For 6 films with (11-20) faces, we calculated the band gap and electron affinity with vdW-DF2, using SIESTA 5.4.2, and collect the results here. All crystal structures used here come from an earlier relaxation with PBEsol.

| crystal | crystal structure | film | band gap (eV) | electron affinity (eV) |
|---|---|---|---|---|
| CsKBr2(11-20) | P-3m1 | 7.1 Å | 3.84 | 1.501 |
| Al2Ga2InP5(11-20) | R3m | 3.9 Å | 2.08 | 3.683 |
| InGaZnO4(11-20) | R3m | 8.3 Å | 1.49 | 4.921 |
| CsNiCl3(11-20) | P6_3/mmc | 7.1 Å | 1.22 | 4.237 |
| ZnCd2HgO4(11-20) | P3m1 | 8.7 Å | 0.64 | 5.218 |
| GaInN2(11-20) | P3m1 | 5.0 Å | 0.55 | 4.980 |

Of all entries, CsKBr2(11-20) has the largest band gap, at 3.84 eV, and GaInN2(11-20) the smallest, at 0.55 eV. Crystals with a larger electron affinity tend to have a smaller band gap. Despite an electron affinity of 4.921 eV, larger than the 4.237 eV of CsNiCl3(11-20), InGaZnO4(11-20) has a band gap of 1.49 eV, which is larger than the 1.22 eV of CsNiCl3(11-20).